### Electron affinity and band gap of films that contain silicon

Below are electron affinity and band gap of 6 films that contain silicon. All values were calculated with PBEsol in VASP 6.6.1. Relaxation of the structures was done earlier, with LDA.

```
crystal        crystal structure             film  electron affinity (eV)  band gap (eV)
SiGeO4(100)               Pmn2_1            5.5 Å                     5.0           3.03
MgSiO3(11-20)                R-3            4.7 Å                     2.8           3.90
ZrSi3O8(100)                Cmmm            8.9 Å                     4.8           1.98
Si3Ge(11-20)                P3m1  9.6 Å, H-capped                     3.4           1.20
Si2Ge3Sn(010)               Imm2  6.0 Å, H-capped                     3.2           0.97
SiO2(001)               P4_12_12            8.6 Å                     4.3           3.67
```

- Between electron affinity and band gap the table shows no evident link.
- The band gap of MgSiO3(11-20), 3.90 eV, is the largest in the table. That of Si2Ge3Sn(010), 0.97 eV, is the smallest.
- Crystals that contain germanium (3 of them) average 1.73 eV in band gap. The others average 3.18 eV.